## Crystals of space group Pm-3m and their calculated Grüneisen parameter and longitudinal speed of sound

For 18 crystals of space group Pm-3m we calculated the Grüneisen parameter and longitudinal speed of sound with PET-OMAD-S, using UPET, and the results are collected in the table below.

```json
[
  {"crystal": "Li8Te3S", "Grüneisen parameter at 300 K": 1.202, "longitudinal speed of sound (km/s)": 4.11},
  {"crystal": "Li8Se3S", "Grüneisen parameter at 300 K": 1.398, "longitudinal speed of sound (km/s)": 5.08},
  {"crystal": "NbO", "Grüneisen parameter at 300 K": 1.435, "longitudinal speed of sound (km/s)": 7.31},
  {"crystal": "Ca4Se3S", "Grüneisen parameter at 300 K": 1.583, "longitudinal speed of sound (km/s)": 5.19},
  {"crystal": "Sr4Se3S", "Grüneisen parameter at 300 K": 1.587, "longitudinal speed of sound (km/s)": 4.40},
  {"crystal": "Co3NiSi8", "Grüneisen parameter at 300 K": 1.597, "longitudinal speed of sound (km/s)": 7.59},
  {"crystal": "Rb3KCl4", "Grüneisen parameter at 300 K": 1.643, "longitudinal speed of sound (km/s)": 3.26},
  {"crystal": "LuRh3B", "Grüneisen parameter at 300 K": 1.688, "longitudinal speed of sound (km/s)": 4.93},
  {"crystal": "Mg4Se3S", "Grüneisen parameter at 300 K": 1.751, "longitudinal speed of sound (km/s)": 5.69},
  {"crystal": "Sc3GaO", "Grüneisen parameter at 300 K": 1.759, "longitudinal speed of sound (km/s)": 6.44},
  {"crystal": "MgNi3C", "Grüneisen parameter at 300 K": 1.764, "longitudinal speed of sound (km/s)": 6.56},
  {"crystal": "CoNi3Si8", "Grüneisen parameter at 300 K": 1.799, "longitudinal speed of sound (km/s)": 7.21},
  {"crystal": "Ba3SrF8", "Grüneisen parameter at 300 K": 1.835, "longitudinal speed of sound (km/s)": 4.32},
  {"crystal": "Ca3CdF8", "Grüneisen parameter at 300 K": 1.916, "longitudinal speed of sound (km/s)": 5.96},
  {"crystal": "Na4I3Br", "Grüneisen parameter at 300 K": 2.017, "longitudinal speed of sound (km/s)": 2.84},
  {"crystal": "HfTi3N4", "Grüneisen parameter at 300 K": 2.023, "longitudinal speed of sound (km/s)": 7.56},
  {"crystal": "Zr4PN3", "Grüneisen parameter at 300 K": 2.036, "longitudinal speed of sound (km/s)": 7.13},
  {"crystal": "Y4Se3S", "Grüneisen parameter at 300 K": 2.636, "longitudinal speed of sound (km/s)": 4.61}
]
```

Sorting the crystals by longitudinal speed of sound gives no clear ordering of the Grüneisen parameter. Y4Se3S stands out with the largest Grüneisen parameter, 2.636, whereas the smallest value, 1.202, is found for Li8Te3S.